The data set covers 12 point defects in crystals that contain zirconium. For each of them the outward shift of the neighbours and defect formation energy were calculated in UPET 0.3.1 with PET-OMAD-S, and the results are listed in the table.

\begin{tabular}{lrrrr}
\hline
crystal & crystal structure & defect & mean outward shift of neighbours (Å) & defect formation energy (eV) \\
\hline
ZrTiCN & R3m & N-on-C antisite, cell of 28 atoms & 0.013 & -2.0 \\
ZrTi2N3 & P-3m1 & Zr-on-Ti antisite, cell of 24 atoms & 0.062 & 0.3 \\
Zr2TiPtSi4 & Pm & Ti-on-Zr antisite (site 2 of 2), cell of 32 atoms & -0.071 & 0.4 \\
ZrSi2 & Cmcm & Si vacancy (next to 2 Si and 6 Zr), cell of 29 atoms & -0.038 & 1.3 \\
ZrHfC2 & P4/mmm & C vacancy (next to 4 Hf and 2 Zr), cell of 31 atoms & 0.093 & 1.3 \\
ZrHf5C6 & C2/m & C vacancy (next to 4 Hf and 2 Zr), cell of 23 atoms & 0.070 & 1.5 \\
ZrHfTa2Si4 & Pmm2 & Hf vacancy, cell of 31 atoms & -0.072 & 2.5 \\
Zr & P6/mmm & Zr vacancy (14-fold site), cell of 35 atoms & 0.011 & 2.6 \\
Zr4Al3 & P6/mmm & Zr-on-Al antisite, cell of 28 atoms & 0.037 & 2.6 \\
ZrHfTiN3 & Imm2 & Zr vacancy, cell of 29 atoms & 0.052 & 3.1 \\
Zr2HfN3 & I4/mmm & N vacancy (next to 4 Hf and 2 Zr), cell of 29 atoms & 0.024 & 3.4 \\
ZrNbCN & P4/mmm & Zr vacancy, +3.6\% biaxial strain in the (001) plane, cell of 31 atoms & 0.043 & 4.7 \\
\hline
\end{tabular}

The outward shift of the neighbours ranges from −0.072 Å for the Hf vacancy in ZrHfTa2Si4 up to 0.093 Å for the C vacancy in ZrHfC2. The outward shifts of the neighbours do not follow the defect formation energies in any clear way across this set. Defect energies in this data set are for neutral defects, with atoms exchanged with the pure elements.